# Calculated maximum zone-centre phonon frequency without LO shift and minimum optical phonon frequency of crystals of space group R32 that contain oxygen

We consider 9 crystals of space group R32 that contain oxygen. Their maximum zone-centre phonon frequency without LO shift and minimum optical phonon frequency, given in the table, are results of MACE-MPA-0 calculations carried out in MACE 0.3.16.

| crystal | max. phonon at Γ, no LO shift (cm⁻¹) | min. optical phonon at Γ (cm⁻¹) |
|---|---|---|
| CaHfAl2O6 | 776.8 | -208 |
| SrHfAl2O6 | 776.2 | -227 |
| MgHfAl2O6 | 740.8 | -192 |
| SrSc2ZrO6 | 705.0 | -252 |
| BaSc2ZrO6 | 703.9 | -247 |
| CaSc2ZrO6 | 690.4 | -255 |
| AlGaO3 | 685.0 | 188 |
| BaHfBi2O6 | 643.5 | -246 |
| SrHfTi2O6 | 617.2 | -186 |

No consistent connection between the minimum optical phonon frequency and the maximum zone-centre phonon frequency without LO shift can be discerned in these data. The minimum optical phonon frequency is highest for AlGaO3, which reaches 188 cm⁻¹, and lowest for CaSc2ZrO6, which has -255 cm⁻¹. The phonon frequencies in the table include negative values. These correspond to imaginary frequencies, so the structure cannot be regarded as stable in this form.